For 16 crystals of space group P-1 that contain oxygen, the band gaps were calculated with r2SCAN, using VASP 6.6.1. The table collects the results. All calculations start from structures that had been relaxed with PBEsol. The mean atomic mass is not a calculated result. It follows directly from the formula.

```
crystal	band gap (eV)	mean atomic mass (u)
HfTi2VO8	0.29	37.8
NaMnO2	1.94	27.5
TaVO5	1.98	44.6
SrV2P4O14	0.00	25.6
LaB2ClO4	5.29	32.5
LiMnO2	1.64	23.5
BaSrCu2O4	0.00	52.0
Ta4S5O5	0.00	68.9
Hf2SiGeO8	3.46	48.8
Na2CaZrO4	4.80	30.2
Nb4S5O5	0.00	43.7
MgWH2O5	5.11	32.2
Zn2CuAs2O8	1.51	36.3
SrCdAs2O7	3.16	42.0
VCdAsO6	1.66	37.1
Zn3CdSe4O12	3.98	40.8
```

Knowing the mean atomic mass of a crystal here says little about its band gap.